Calculations with PET-MAD-S 1.6 in UPET gave the density, volume per atom and formation energy of the 6 crystals of space group P-3m1 that contain indium shown below. The mean atomic mass is not a computed result. It follows from the chemical formula.

```
crystal   mean atomic mass (u)  density (g/cm³)  volume per atom (Å³)  formation energy (eV/atom)
GaIn2H9                   25.7            3.374                  12.7                        0.29
La3ScIn2                 115.2            6.369                  30.0                       -0.45
Lu2ScIn9                 119.0            8.530                  23.2                       -0.42
In3Pd2                   111.5            9.287                  19.9                       -0.56
InAu3Ge4                 124.5            9.959                  20.8                        0.14
InBi2N3                   95.8           10.481                  15.2                        0.57
```

Crystals with a higher mean atomic mass tend to have a larger volume per atom as well. The trend does not hold for InAu3Ge4 against La3ScIn2. Although InAu3Ge4 has a higher mean atomic mass, 124.5 u compared with 115.2 u, its volume per atom of 20.8 Å³ is smaller than the 30.0 Å³ of La3ScIn2. The largest volume per atom in the table belongs to La3ScIn2 (30.0 Å³), the smallest to GaIn2H9 (12.7 Å³).